**Computed band gaps for crystals of space group I-4**

With HSE06@PBE in GPAW 26.7.0, the band gaps were calculated for 15 crystals of space group I-4. The table collects the results. All structures were first relaxed with PBEsol, and these relaxed structures were used here. The column for mean atomic mass comes straight from the formula of each crystal, not from the calculations.

```json
[
  {"crystal": "Li3TlH8N4", "band gap (eV)": 2.70, "mean atomic mass (u)": 18.1},
  {"crystal": "Zn2GeSnP4", "band gap (eV)": 1.83, "mean atomic mass (u)": 55.7},
  {"crystal": "AlPS4", "band gap (eV)": 3.30, "mean atomic mass (u)": 31.0},
  {"crystal": "ZrSnSe4", "band gap (eV)": 1.68, "mean atomic mass (u)": 87.6},
  {"crystal": "Li2GePbTe4", "band gap (eV)": 0.58, "mean atomic mass (u)": 100.5},
  {"crystal": "Si5GeN8", "band gap (eV)": 5.17, "mean atomic mass (u)": 23.2},
  {"crystal": "GaInHgS4", "band gap (eV)": 2.32, "mean atomic mass (u)": 73.3},
  {"crystal": "GaInAg2Te4", "band gap (eV)": 1.01, "mean atomic mass (u)": 113.8},
  {"crystal": "Zr2SiGeO8", "band gap (eV)": 6.20, "mean atomic mass (u)": 34.3},
  {"crystal": "Ga2CdGeN4", "band gap (eV)": 2.07, "mean atomic mass (u)": 47.6},
  {"crystal": "Hf2SiGeO8", "band gap (eV)": 6.53, "mean atomic mass (u)": 48.8},
  {"crystal": "Li2GePbSe4", "band gap (eV)": 1.29, "mean atomic mass (u)": 76.2},
  {"crystal": "HfSnTe4", "band gap (eV)": 0.57, "mean atomic mass (u)": 134.6},
  {"crystal": "Ga2CdTe4", "band gap (eV)": 1.76, "mean atomic mass (u)": 108.9},
  {"crystal": "CsLaAu4O8", "band gap (eV)": 2.94, "mean atomic mass (u)": 84.8}
]
```

The largest band gap in the table belongs to Hf2SiGeO8, at 6.53 eV, and the smallest to HfSnTe4, at 0.57 eV. On the whole, mean atomic mass and band gap move in opposite directions: where the mean atomic mass is higher, the band gap tends to be smaller. One exception is Hf2SiGeO8: its mean atomic mass is higher than that of Li3TlH8N4 (48.8 u against 18.1 u), yet its band gap is larger, at 6.53 eV against 2.70 eV. In the comparison of CsLaAu4O8 with Zn2GeSnP4, the tendency breaks down as well. The mean atomic mass is higher for CsLaAu4O8 (84.8 u) than for Zn2GeSnP4 (55.7 u), but the band gap of CsLaAu4O8, 2.94 eV, is larger than the 1.83 eV found for Zn2GeSnP4. Of the entries, 3 contain silicon. Their mean band gap is 5.97 eV, while the remaining crystals average 1.84 eV.